## Maximum lasting d-shell moment, Sommerfeld coefficient, quasiparticle mass enhancement and maximum instantaneous d-shell moment of crystals that contain tungsten

For 13 crystals that contain tungsten, the maximum lasting d-shell moment, Sommerfeld coefficient, quasiparticle mass enhancement and maximum instantaneous d-shell moment were calculated with PBEsol+DMFT using w2dynamics, and the results are collected in the table below. The geometries used here are not relaxed with the same method as the properties. They come from an earlier relaxation with PBEsol. DMFT describes the paramagnet at 600 K.

| crystal | structure | max. lasting moment of a d shell (μB) | Sommerfeld coefficient γ (mJ/(K²·mol of atoms)) | mass enhancement | max. instantaneous moment of a d shell (μB) |
|---|---|---|---|---|---|
| VWO4 | Pmn2_1 | 1.43 | 3.7 | 2.8 | 1.98 |
| Cr2PtW | Ama2 | 0.73 | 5.4 | 1.6 | 2.17 |
| VW3N4 | P3m1 | 0.40 | 2.3 | 1.2 | 1.74 |
| V3W | P4/mmm | 0.39 | 4.2 | 1.3 | 1.92 |
| TiAl5AgW2 | Fmm2 | 0.23 | 1.8 | 1.1 | 1.65 |
| CoW | Pmma | 0.17 | 2.4 | 1.2 | 1.46 |
| WMoSi2C4 | P3m1 | 0.16 | 1.2 | 1.1 | 1.72 |
| ZrWMoN3 | Imm2 | 0.16 | 1.2 | 1.1 | 1.69 |
| VW3CN3 | P3m1 | 0.12 | 1.0 | 1.0 | 1.72 |
| RuWN2 | P3m1 | 0.10 | 1.7 | 1.1 | 1.57 |
| WMo | CsCl type | 0.07 | 1.5 | 1.1 | 1.71 |
| RuW | Pmma | 0.06 | 2.5 | 1.1 | 1.52 |
| SrNiWAs2 | I-4m2 | 0.05 | 1.8 | 1.1 | 0.98 |

Crystals with a larger maximum instantaneous d-shell moment tend, on the whole, to have a larger maximum lasting d-shell moment as well. WMo and CoW illustrate an exception: the maximum instantaneous d-shell moment of WMo (1.71 μB) is larger than that of CoW (1.46 μB), but the maximum lasting d-shell moment of WMo (0.07 μB) is smaller than that of CoW (0.17 μB).